Calculated minimum direct gaps for crystals of space group Fdd2

Using CP2K with PBE, minimum direct gaps were calculated for 7 crystals of space group Fdd2. The table gives the results. The column for mean atomic mass is taken from the formula of each crystal.

| crystal | minimum direct gap (eV) | mean atomic mass (u) |
|---|---|---|
| In2O3 | 0.453 | 56 |
| Au2O3 | 1.097 | 88 |
| Sr3P4 | 1.128 | 55 |
| V2Te2O9 | 2.236 | 39 |
| Sb2O3 | 3.527 | 58 |
| Al2O3 | 4.274 | 20 |
| RbPH2O4 | 5.188 | 23 |

In general, the minimum direct gap falls as the mean atomic mass rises, with a few departures. Not every pair fits. Sb2O3 has 58 u for the mean atomic mass and Sr3P4 has 55 u, but the minimum direct gap of Sb2O3 (3.527 eV) is larger than that of Sr3P4 (1.128 eV). Between In2O3 (0.453 eV) and RbPH2O4 (5.188 eV) lies the whole spread of minimum direct gap in this table.